### Calculated product of resistivity and mean free path, formation energy and Drude plasma energy of crystals that contain ruthenium

Calculations with VASP 6.6.1 at the PBE level furnish the product of resistivity and mean free path, formation energy and Drude plasma energy of the 7 crystals that contain ruthenium collected in the following table.

| crystal | structure | resistivity × mean free path (×10⁻¹⁶ Ω m²) | formation energy (eV/atom) | Drude plasma energy (eV) |
|---|---|---|---|---|
| AlNiAgRu | F-43m | 8.32 | 0.02 | 4.2 |
| GaRu | CsCl type | 5.82 | −0.27 | 7.3 |
| Ti2AlRu | P4/mmm | 11.08 | −0.50 | 3.5 |
| TiTaRu2 | P4/mmm | 9.89 | −0.53 | 4.5 |
| TiTaRu2 | Heusler | 9.63 | −0.54 | 4.9 |
| Al3CoNiRu | P4mm | 15.99 | −0.65 | 4.0 |
| LaRuSi3 | I4mm | 17.00 | −0.71 | 4.1 |

The formation energy ranges from −0.71 eV/atom for LaRuSi3 to 0.02 eV/atom for AlNiAgRu. On the whole, crystals with a higher formation energy have a smaller product of resistivity and mean free path, though the tendency is not without exceptions. Compare Ti2AlRu with TiTaRu2 (Heusler): the formation energy is higher for Ti2AlRu (−0.50 eV/atom, against −0.54 eV/atom), whereas the product of resistivity and mean free path is larger (11.08 ×10⁻¹⁶ Ω m², against 9.63 ×10⁻¹⁶ Ω m²).